Computed maximum shift of a host atom, outward shift of the neighbours and defect formation energy of point defects in crystals that contain silicon

Below are 8 point defects in crystals that contain silicon with their maximum shift of a host atom, outward shift of the neighbours and defect formation energy. All values are calculated: SevenNet-l3i5, run in SevenNet.

```
crystal    crystal structure                                                     defect  max. shift of a host atom (Å)  mean outward shift of neighbours (Å)  defect formation energy (eV)
SiGe3                  P-6m2                 Ge vacancy (site 2 of 3), cell of 31 atoms                          2.109                                  -0.6                         1.480
WSiC2                 P6_3mc  Si-on-C antisite (next to 1 Si and 3 W), cell of 32 atoms                          0.628                                   0.3                         1.120
Si3GeO8                 C2/m                  O vacancy (site 1 of 3), cell of 35 atoms                          0.240                                   0.0                         5.086
Mg2TiSiO6                 R3                        Mg-on-Ti antisite, cell of 40 atoms                          0.118                                   0.1                         5.459
Al2SiO5                 Pnma          Si-on-Al antisite (6-fold site), cell of 32 atoms                          0.097                                  -0.1                         3.437
Ge2SiN4                   Cc          Si-on-Ge antisite (site 2 of 2), cell of 28 atoms                          0.096                                  -0.1                        -2.421
Si4SnC5                   Cm                  C vacancy (site 1 of 5), cell of 29 atoms                          0.052                                   0.0                         3.039
VCoSi           half-Heusler                         Co-on-V antisite, cell of 24 atoms                          0.045                                   0.0                         1.135
```

There is no obvious link between the outward shift of the neighbours and the defect formation energy in these data. The Mg-on-Ti antisite in Mg2TiSiO6 has the highest defect formation energy in the table, 5.459 eV. The Si-on-Ge antisite in Ge2SiN4 has the lowest, -2.421 eV. Averaged over the 3 crystals that contain oxygen, the defect formation energy is 4.661 eV. For the others it is 0.871 eV.

I treat the defects as neutral and take the pure elements as the source and sink of atoms.